### Table of minimum direct gaps: crystals of space group Pmm2

For 7 crystals of space group Pmm2, the table shows minimum direct gaps. These are results of PBE+U calculations run in SIESTA 5.4.2. Geometries come from an earlier relaxation with PBE. Unlike the other columns, mean atomic mass follows from the formula alone.

| crystal | minimum direct gap (eV) | mean atomic mass (u) |
|---|---|---|
| Ca2TiSnO6 | 3.1 | 34.3 |
| Sr2ZrTiO6 | 3.1 | 41.0 |
| Sr2TiSnO6 | 2.8 | 43.8 |
| Ba2TiSnO6 | 2.1 | 53.7 |
| TiSnPb2O6 | 1.7 | 67.7 |
| ZrSnPb2O6 | 2.0 | 72.0 |
| HfTiPb2Se6 | 0.6 | 111.5 |

In the series Ca2TiSnO6 3.1 eV, Sr2TiSnO6 2.8 eV, Ba2TiSnO6 2.1 eV, one element moves down a group and the minimum direct gap falls at each step. As a rule, though with exceptions, a crystal with a larger minimum direct gap here has a lower mean atomic mass. Not every pair follows the tendency. ZrSnPb2O6 has a larger minimum direct gap than TiSnPb2O6 (2.0 eV and 1.7 eV), but its mean atomic mass is higher (72.0 u and 67.7 u). Mean minimum direct gap: 1.4 eV for the 3 crystals that contain lead, 2.8 eV for the rest.